The following 13 crystals of space group P-62m are listed with their formation energy, mean nearest-neighbour distance and density, as calculated in CP2K 2026.2 with rev-vdW-DF2.

| crystal | formation energy (eV/atom) | mean nearest-neighbour distance (Å) | density (g/cm³) |
|---|---|---|---|
| TaN | -1.49 | 2.080 | 14.326 |
| TaC | -0.23 | 2.158 | 13.333 |
| TaAs | 0.11 | 2.536 | 10.516 |
| GaPd2 | -0.55 | 2.608 | 10.453 |
| GaPt2 | -0.43 | 2.655 | 16.738 |
| ScAgSi | -0.54 | 2.674 | 5.635 |
| LuAgSi | -0.54 | 2.732 | 9.098 |
| Li2Ga | -0.23 | 2.735 | 2.811 |
| GaAg2 | -0.04 | 2.763 | 9.228 |
| YAgSi | -0.62 | 2.782 | 6.216 |
| GaIn2 | 0.03 | 3.076 | 6.646 |
| NaSrAs | -0.89 | 3.082 | 3.785 |
| NaSrSb | -0.87 | 3.259 | 4.028 |

Sorting by density gives no clear pattern in formation energy. Similar density, different formation energy: TaAs (10.516 g/cm³, 0.11 eV/atom) and GaPd2 (10.453 g/cm³, -0.55 eV/atom).